## The lattice parameter a, band gap and maximum zone-centre phonon frequency without LO shift of crystals of space group Fm-3m that contain bromine

The table below lists the lattice parameter a, band gap and maximum zone-centre phonon frequency without LO shift of 9 crystals of space group Fm-3m that contain bromine, all calculated with PBEsol in the unnamed plane-wave code.

```json
[
  {"crystal": "Na6CdBr8", "a (Å)": 11.83, "band gap (eV)": 3.34, "max. phonon at Γ, no LO shift (cm⁻¹)": 198.4},
  {"crystal": "Cs2YInBr6", "a (Å)": 11.69, "band gap (eV)": 2.61, "max. phonon at Γ, no LO shift (cm⁻¹)": 186.7},
  {"crystal": "Cs2NaYBr6", "a (Å)": 11.22, "band gap (eV)": 4.17, "max. phonon at Γ, no LO shift (cm⁻¹)": 201.0},
  {"crystal": "Cs2YCuBr6", "a (Å)": 10.80, "band gap (eV)": 2.26, "max. phonon at Γ, no LO shift (cm⁻¹)": 189.7},
  {"crystal": "Cs2OsBr6", "a (Å)": 10.56, "band gap (eV)": 0.00, "max. phonon at Γ, no LO shift (cm⁻¹)": 217.9},
  {"crystal": "Rb2OsBr6", "a (Å)": 10.33, "band gap (eV)": 0.00, "max. phonon at Γ, no LO shift (cm⁻¹)": 222.2},
  {"crystal": "K2OsBr6", "a (Å)": 10.21, "band gap (eV)": 0.00, "max. phonon at Γ, no LO shift (cm⁻¹)": 225.7},
  {"crystal": "Tl2OsBr6", "a (Å)": 10.09, "band gap (eV)": 0.00, "max. phonon at Γ, no LO shift (cm⁻¹)": 229.6},
  {"crystal": "Na2OsBr6", "a (Å)": 10.04, "band gap (eV)": 0.00, "max. phonon at Γ, no LO shift (cm⁻¹)": 232.1}
]
```

The maximum zone-centre phonon frequency without LO shift and the lattice parameter a tend to move in opposite directions: a higher maximum zone-centre phonon frequency without LO shift mostly goes with a smaller lattice parameter a. Compare Na6CdBr8 with Cs2YInBr6. The maximum zone-centre phonon frequency without LO shift is 198.4 cm⁻¹ for Na6CdBr8 and 186.7 cm⁻¹ for Cs2YInBr6, so Na6CdBr8 has the higher maximum zone-centre phonon frequency without LO shift, but its lattice parameter a is larger: 11.83 Å against 11.69 Å. The series Na2OsBr6 10.04 Å, K2OsBr6 10.21 Å, Rb2OsBr6 10.33 Å, Cs2OsBr6 10.56 Å replaces one element by the next one down its group, and the lattice parameter a grows each time.